For this table we calculated the formation energy and volume per atom of 6 crystals that contain tin, using LDA as implemented in VASP.

```
crystal       structure  formation energy (eV/atom)  volume per atom (Å³)
GeSn        zinc blende                       0.030                 27.80
MgSn               Pmmn                      −0.120                 23.14
Ge2SnAs            Pmm2                       0.139                 20.61
Si2SnO6              C2                      −2.620                 13.43
Ni4CuAuSn2         R-3m                      −0.172                 13.17
CdSnO3              R-3                      −1.767                 12.68
```

Of all entries, CdSnO3 has the smallest volume per atom and GeSn the largest, at 12.68 Å³ and 27.80 Å³ respectively. Crystals with a larger volume per atom tend to have a higher formation energy as well, though not in every case. One exception is GeSn. Its volume per atom is larger than that of Ge2SnAs (27.80 Å³ against 20.61 Å³), yet its formation energy is lower (0.030 eV/atom against 0.139 eV/atom).